For 10 films with (11-20) faces, ionisation energy, band gap and electron affinity were calculated with HSE06@PBE using GPAW 26.7.0. The results are tabulated below. Before the calculations, each structure was relaxed with PBE.

```
crystal           crystal structure    film  ionisation energy (eV)  band gap (eV)  electron affinity (eV)
CsRbH2(11-20)                  R-3m   6.6 Å                   3.640           2.73                    0.91
Cs3HBr2(11-20)                P-6m2   4.9 Å                   4.602           3.57                    1.03
SrSnSe2(11-20)                 R-3m   4.4 Å                   4.886           2.69                    2.20
SnPb2SeS2(11-20)               P3m1   4.3 Å                   5.086           2.02                    3.07
NaBiTe2(11-20)                 R-3m   4.5 Å                   5.233           2.17                    3.06
GaAlN2(11-20)                  R-3m   8.9 Å                   5.578           1.44                    4.13
InP(11-20)                 wurtzite   8.4 Å                   5.772           2.04                    3.74
CdTe(11-20)                wurtzite   9.4 Å                   5.868           2.21                    3.66
Cd2TeSe(11-20)                 P3m1   6.8 Å                   6.098           2.32                    3.78
Li2TaNbO6(11-20)                R-3  10.4 Å                   8.019           5.14                    2.88
```

The largest electron affinity is found for GaAlN2(11-20) and the smallest electron affinity for CsRbH2(11-20), at 4.13 eV and 0.91 eV. Crystals with a larger band gap mostly have a smaller electron affinity.

One exception is Cd2TeSe(11-20) compared with SnPb2SeS2(11-20): its band gap is larger (2.32 eV against 2.02 eV), but its electron affinity is larger (3.78 eV against 3.07 eV). For CsRbH2(11-20) and SrSnSe2(11-20), the band gap is nearly equal (2.73 eV, 2.69 eV), whereas the electron affinity is clearly not (0.91 eV, 2.20 eV).